## Table of minimum direct gap and ionisation energy for films with (010) faces

The table lists the minimum direct gap and ionisation energy of 11 films with (010) faces, calculated with HSE06@PBE in GPAW 26.7.0. The geometries were taken from a prior relaxation with PBE.

| crystal | crystal structure | film | minimum direct gap (eV) | ionisation energy (eV) |
|---|---|---|---|---|
| YTaO4(010) | P2/c | 5.5 Å | 6.61 | 8.866 |
| Ta2O5(010) | Pmmn | 19.7 Å | 3.91 | 6.836 |
| Ba2LaTaO6(010) | C2/m | 9.2 Å | 3.63 | 6.244 |
| GaInS3(010) | Cm | 7.7 Å | 2.94 | 7.073 |
| Cd4Te3Se(010) | Cm | 4.6 Å | 2.83 | 6.122 |
| SiGe5(010) | Imm2 | 6.0 Å, H-capped | 2.11 | 5.091 |
| ZnCdHgTe3(010) | Cm | 6.9 Å | 1.90 | 5.608 |
| TlAgSe(010) | Pnma | 9.4 Å | 1.88 | 5.382 |
| Ge2TeS(010) | Cm | 8.1 Å | 1.60 | 5.259 |
| AlGaInAs3(010) | – | 10 Å, As at the surface | 1.55 | 5.326 |
| AlGa3As2P2(010) | Cm | 6.0 Å | 1.21 | 5.684 |

YTaO4(010) has the highest ionisation energy in the table, 8.866 eV. The lowest is that of SiGe5(010), 5.091 eV. Crystals with a higher ionisation energy tend to have a larger minimum direct gap. An exception is AlGa3As2P2(010): its ionisation energy is higher than that of SiGe5(010) (5.684 eV against 5.091 eV), yet its minimum direct gap is smaller (1.21 eV against 2.11 eV).